# Results for crystals that contain oxygen, effective hole mass and minimum direct gap

For 8 crystals that contain oxygen I computed the effective hole mass and minimum direct gap with PBEsol in GPAW, and the results are collected in the table below. These calculations start from structures that had already been relaxed with HSE06.

| crystal | structure | hole mass (mₑ) | minimum direct gap (eV) |
|---|---|---|---|
| BeO | P4_2/mnm | 1.501 | 7.241 |
| GaAsO3 | R3m | 1.566 | 3.026 |
| InAsO3 | R3m | 2.124 | 2.838 |
| GaBiTeO6 | P312 | 0.583 | 2.452 |
| GaBiSO6 | P312 | 0.618 | 2.421 |
| GaBiSeO6 | P312 | 0.561 | 1.843 |
| GaWBiO6 | P312 | 0.541 | 1.661 |
| Bi2SeO2 | I4/mmm | 0.485 | 1.371 |

InAsO3 has the largest effective hole mass in the table at 2.124 mₑ, while Bi2SeO2 has the smallest at 0.485 mₑ. As a rough rule in this table, the effective hole mass is larger for crystals whose minimum direct gap is larger, although not every pair follows it. One pair that goes against the trend is BeO and InAsO3. The minimum direct gap is 7.241 eV for BeO and 2.838 eV for InAsO3, while the effective hole mass is 1.501 mₑ and 2.124 mₑ, so the effective hole mass of BeO is smaller despite its larger minimum direct gap. Splitting the table, the 5 crystals that contain bismuth come to a mean effective hole mass of 0.558 mₑ, and the others to 1.730 mₑ.